Calculations with PET-MAD-S 1.6 in UPET provide the defect formation energy and maximum shift of a host atom of 11 hydrogen interstitials, which are set out in the table below.

```
crystal   crystal structure                                                                       defect  defect formation energy (eV)  max. shift of a host atom (Å)
Mg                      hcp                                             H interstitial, cell of 37 atoms                         0.079                            0.1
ZrHfN2                P-6m2                                             H interstitial, cell of 37 atoms                         0.571                            0.0
MgSiAs2               I-42d                                             H interstitial, cell of 33 atoms                         1.058                            0.3
Rh                      hcp                                             H interstitial, cell of 37 atoms                         0.268                            0.0
NaAg2           cubic Laves                                             H interstitial, cell of 25 atoms                         0.318                            0.1
ZrAl3                I4/mmm                                             H interstitial, cell of 33 atoms                         0.289                            0.1
Ge2SiN4                  Cc                                             H interstitial, cell of 29 atoms                         0.298                            0.1
Ge                  diamond                                             H interstitial, cell of 33 atoms                         1.240                            0.4
In4Sb3As              P-43m                                             H interstitial, cell of 33 atoms                         0.837                            0.6
V2C               CdI2 type  H interstitial, +2.25% biaxial strain in the (0001) plane, cell of 28 atoms                        -0.278                            0.0
TaW3Si8                C2/m                                             H interstitial, cell of 37 atoms                         0.858                            0.2
```

Looking across the table, the maximum shift of a host atom is mostly larger where the defect formation energy is higher, even if this does not hold for every pair of crystals. The H interstitial in ZrHfN2 runs against this tendency: its defect formation energy of 0.571 eV is higher than that of the H interstitial in Mg (0.079 eV), yet its maximum shift of a host atom, 0.0 Å, is smaller than the 0.1 Å found for the H interstitial in Mg. Within this set, the H interstitial in Ge has the highest defect formation energy, at 1.240 eV, whereas the H interstitial in V2C has the lowest defect formation energy, at -0.278 eV.

The defects considered here are neutral, and their energies refer to atoms exchanged with the pure elements.